# Effective electron mass and band gap for a set of crystals that contain barium

This table covers 9 crystals that contain barium. The columns give effective electron mass and band gap, calculated with LDA using PySCF. Structure relaxation was done separately, with PBEsol.

<table>
<tr><th>crystal</th><th>structure</th><th>electron mass (mₑ)</th><th>band gap (eV)</th></tr>
<tr><td>BaHF</td><td>half-Heusler</td><td>1.58</td><td>3.57</td></tr>
<tr><td>BaCl2</td><td>Pnma</td><td>0.86</td><td>5.12</td></tr>
<tr><td>BaI2</td><td>Pnma</td><td>0.63</td><td>3.45</td></tr>
<tr><td>BaLiAs</td><td>P6_3/mmc</td><td>0.33</td><td>0.70</td></tr>
<tr><td>BaSrZrSnO6</td><td>Pmmm</td><td>0.39</td><td>3.26</td></tr>
<tr><td>BaLiBi</td><td>P6_3/mmc</td><td>0.28</td><td>0.38</td></tr>
<tr><td>BaBr2</td><td>Pnma</td><td>0.30</td><td>4.31</td></tr>
<tr><td>CsBaI3</td><td>cubic perovskite</td><td>0.34</td><td>3.14</td></tr>
<tr><td>Ba2AlSbO6</td><td>Fm-3m</td><td>0.22</td><td>1.23</td></tr>
</table>

The effective electron mass ranges from 0.22 mₑ for Ba2AlSbO6 to 1.58 mₑ for BaHF. As a tendency, a larger band gap goes with a larger effective electron mass.

BaBr2 and BaSrZrSnO6 go against the tendency. The band gap is larger for BaBr2, at 4.31 eV against 3.26 eV. Its effective electron mass is still smaller, at 0.30 mₑ against 0.39 mₑ. Along BaCl2 0.86 mₑ, BaBr2 0.30 mₑ, BaI2 0.63 mₑ, only one element changes, going down its group. The effective electron mass rises at some steps and falls at others.